Calculated outward shift of the neighbours, maximum shift of a host atom, defect formation energy and gap between filled and empty levels of point defects in crystals that contain titanium

Calculations with r2SCAN in VASP have now been completed for 12 point defects in crystals that contain titanium, and the table presents the resulting outward shift of the neighbours, maximum shift of a host atom, defect formation energy and gap between filled and empty levels.

```
crystal      crystal structure                                               defect  mean outward shift of neighbours (Å)  max. shift of a host atom (Å)  defect formation energy (eV)  gap between filled and empty levels (eV)
SrTiO3        cubic perovskite                         Ti vacancy, cell of 34 atoms                                   0.2                            0.3                        16.358                                     0.000
TiSi2GeO8                 Immm                  Ti-on-Si antisite, cell of 36 atoms                                   0.1                            0.2                        -1.028                                     2.064
TiSiC2                    P3m1    Ti-on-Si antisite (site 1 of 2), cell of 32 atoms                                   0.1                            0.1                         0.255                                     1.262
HfTi2Si3C6                P31m                  Hf-on-Ti antisite, cell of 36 atoms                                   0.1                            0.1                         0.364                                     1.339
HfTiO4                   I-4m2                  Hf-on-Ti antisite, cell of 30 atoms                                   0.1                            0.1                        -1.563                                     2.959
ZrTi2Pb3O9                Pmm2            O vacancy (site 5 of 6), cell of 29 atoms                                   0.0                            0.1                         5.669                                     0.782
HfTiAl4O10                Amm2  O vacancy (next to 3 Al and 1 Ti), cell of 47 atoms                                   0.0                            0.2                         6.934                                     0.872
HfTi3Ni4Si4              P-43m                         Ti vacancy, cell of 23 atoms                                  -0.1                            0.1                         5.251                                     0.000
TiSiO4                   F-43m                  Si-on-Ti antisite, cell of 24 atoms                                  -0.2                            0.2                         1.154                                     4.092
TiSn3S8                   R-3m                         Sn vacancy, cell of 23 atoms                                  -0.2                            0.8                         2.304                                     1.157
TiO2                  P6_3/mmc            O vacancy (site 1 of 2), cell of 35 atoms                                  -0.2                            0.2                         1.441                                     1.000
TiHg4GeSe8                  C2           Hg vacancy (site 2 of 3), cell of 27 atoms                                  -0.3                            1.3                         1.606                                     0.918
```

The table shows a tendency for the defect formation energy to decrease as the gap between filled and empty levels increases, though not without exceptions. The O vacancy in HfTiAl4O10 and the Ti vacancy in HfTi3Ni4Si4 form an exception: the larger gap between filled and empty levels belongs to the O vacancy in HfTiAl4O10 (0.872 eV, compared with 0.000 eV), whereas its defect formation energy (6.934 eV) is higher than that of the Ti vacancy in HfTi3Ni4Si4 (5.251 eV).